I ran SevenNet-l3i5 calculations in SevenNet for 6 crystals of space group P-62m and collected their mean nearest-neighbour distance, elastic constant C13 and elastic constant C44 in the table below.

```
crystal,mean nearest-neighbour distance (Å),C13 (GPa),C44 (GPa)
YGaTl,2.951,57.27,12.21
K5AgSe3,3.020,3.27,1.82
FePtP,2.394,172.38,28.63
Zr3Au4Pb2,2.892,82.17,24.45
Mo4P2C,2.226,217.29,92.55
Ta4V2C3N3,2.164,175.28,104.84
```

Ranking the entries by elastic constant C44 gives precisely the ranking by mean nearest-neighbour distance in reverse.